**A survey of lattice parameter c and volume per atom in crystals of space group P-62m that contain germanium**

Below, 15 crystals of space group P-62m that contain germanium are compared by their lattice parameter c and volume per atom, each calculated with PBEsol as implemented in the unnamed plane-wave code.

| crystal | c (Å) | volume per atom (Å³) |
|---|---|---|
| TiNbGe | 3.560 | 16.1 |
| VFeGe | 3.246 | 12.6 |
| TiTaGe | 3.558 | 16.0 |
| Ge | 2.958 | 18.4 |
| W6Si2Ge | 3.062 | 14.7 |
| HfFeGe | 3.678 | 14.7 |
| ScNiGe | 3.906 | 15.0 |
| Mo6Si2Ge | 3.126 | 14.6 |
| TaFeGe | 3.732 | 13.7 |
| TiVGe | 3.316 | 14.8 |
| Ta6Si2Ge | 3.383 | 16.2 |
| FeMoGe | 3.695 | 13.3 |
| TiNiGe | 3.673 | 13.5 |
| GaFe6Ge2 | 2.685 | 11.9 |
| ScCuGe | 3.940 | 15.7 |

- The largest volume per atom in the table belongs to Ge (18.4 Å³), and the smallest to GaFe6Ge2 (11.9 Å³).
- Within this table, the volume per atom and the lattice parameter c show no clear relation to each other.
- The series TiVGe 14.8 Å³, TiNbGe 16.1 Å³, TiTaGe 16.0 Å³ shows no steady trend in the volume per atom as one element moves down its group.